For each of 8 crystals that contain oxygen, the table gives the refractive index, minimum optical phonon frequency and birefringence as calculated with PBEsol in VASP 6.6.1.

| crystal | structure | long-wavelength refractive index | min. optical phonon at Γ (cm⁻¹) | birefringence, extraordinary less ordinary index |
|---|---|---|---|---|
| Mg4ZrSnO8 | F-43m | 1.940 | 150.13 | 0.0000 |
| SrTiO3 | R-3 | 2.168 | 134.90 | −0.2153 |
| MgO | Pm-3n | 1.619 | 186.89 | 0.0000 |
| LaYO3 | P-3m1 | 2.172 | 71.98 | −0.0337 |
| SrHf2SnO6 | P4/mmm | 2.390 | −144.43 | −0.0715 |
| Sr2ZnWO6 | I4/m | 2.199 | −28.48 | 0.0102 |
| Ba2LuSbO6 | Fm-3m | 2.097 | −32.77 | 0.0000 |
| HfTiPb2O6 | Fm-3m | 2.741 | −131.85 | 0.0000 |

Where the refractive index is higher, the minimum optical phonon frequency is mostly lower. For LaYO3 and Ba2LuSbO6 the order is different: LaYO3 has the higher refractive index (2.172 versus 2.097), while its minimum optical phonon frequency (71.98 cm⁻¹) is higher than that of Ba2LuSbO6 (−32.77 cm⁻¹). The refractive index is almost equal for SrTiO3 and Sr2ZnWO6, at 2.168 and 2.199, yet their minimum optical phonon frequency differs clearly, 134.90 cm⁻¹ against −28.48 cm⁻¹. The minimum optical phonon frequency of MgO is the highest in the table, at 186.89 cm⁻¹, and that of SrHf2SnO6 the lowest, at −144.43 cm⁻¹. Negative entries in the phonon table denote imaginary frequencies, which indicate that the structure is not stable in this form.